We now look at 7 films with (0001) faces. Their mean nearest-neighbour distance, minimum direct gap and ionisation energy, as given below, come from PBEsol calculations carried out in Quantum ESPRESSO.

| crystal | crystal structure | film | mean nearest-neighbour distance (Å) | minimum direct gap (eV) | ionisation energy (eV) |
|---|---|---|---|---|---|
| Sc2O3(0001) | P-3m1 | 5.5 Å | 2.1096 | 4.0 | 7.123 |
| LaCl3(0001) | P6_3/m | 8.6 Å | 2.7815 | 4.0 | 7.055 |
| GaInO3(0001) | R-3 | 9.4 Å | 1.9845 | 1.9 | 6.419 |
| Al3GaO6(0001) | – | 9 Å, Ga at the surface | 1.8215 | 4.0 | 6.369 |
| MgTiO3(0001) | R-3 | 9.2 Å | 1.8869 | 3.7 | 5.985 |
| Si3Cl(0001) | – | 10 Å, H-capped, Cl at the surface | 2.2031 | 1.1 | 5.445 |
| Ba3GaN3(0001) | P6_3/m | 8.5 Å | 2.2332 | 0.7 | 2.959 |

Averaged over the 4 crystals that contain oxygen, the minimum direct gap is 3.4 eV, compared with 1.9 eV for the remaining crystals. Crystals with a larger minimum direct gap mostly have a higher ionisation energy as well, although this is a tendency rather than a strict rule. Not every pair follows this. Although Al3GaO6(0001) has a larger minimum direct gap than GaInO3(0001) (4.0 eV against 1.9 eV), its ionisation energy is lower (6.369 eV against 6.419 eV).